13 films with (110) faces listed. Their minimum direct gap, ionisation energy and electron affinity were calculated with LDA, run in VASP. Geometry came from an earlier relaxation with PBE, not with the method used here.

\begin{tabular}{lrrrrr}
\hline
crystal & crystal structure & film & minimum direct gap (eV) & ionisation energy (eV) & electron affinity (eV) \\
\hline
ZnSe2(110) & Pa-3 & 9.0 Å & 0.83 & 5.436 & 4.69 \\
MgTe(110) & zinc blende & 16.1 Å & 2.28 & 5.998 & 3.72 \\
AlN(110) & zinc blende & 9.3 Å & 2.84 & 5.955 & 3.40 \\
GaP(110) & zinc blende & 7.8 Å & 1.74 & 5.553 & 4.38 \\
InAs(110) & zinc blende & 17.5 Å & 0.23 & 5.039 & 4.81 \\
HfO2(110) & I4\_1/amd & 4.2 Å & 2.74 & 5.699 & 2.97 \\
InSb(110) & zinc blende & 9.4 Å & 0.62 & 4.783 & 4.16 \\
InP(110) & zinc blende & 6.3 Å & 1.05 & 5.423 & 4.80 \\
SiO2(110) & C222\_1 & 13.2 Å & 1.46 & 6.845 & 5.38 \\
SnSiO4(110) & C222\_1 & 15.8 Å & 2.57 & 8.580 & 6.17 \\
Ca3BN3(110) & P4/mmm & 12.6 Å & 0.68 & 3.082 & 2.42 \\
GaAs(110) & zinc blende & 12.2 Å & 0.71 & 5.116 & 4.41 \\
GeSe2(110) & I-42d & 8.5 Å & 1.44 & 6.287 & 4.88 \\
\hline
\end{tabular}

Minimum direct gap runs from 0.23 eV for InAs(110) up to 2.84 eV for AlN(110). Where the minimum direct gap is larger, the ionisation energy is mostly higher as well. One case that does not fit: HfO2(110) against SiO2(110). The minimum direct gap of HfO2(110) is larger (2.74 eV against 1.46 eV). Its ionisation energy is lower (5.699 eV against 6.845 eV). 3 crystals contain indium. Their mean minimum direct gap is 0.63 eV. The others average 1.73 eV.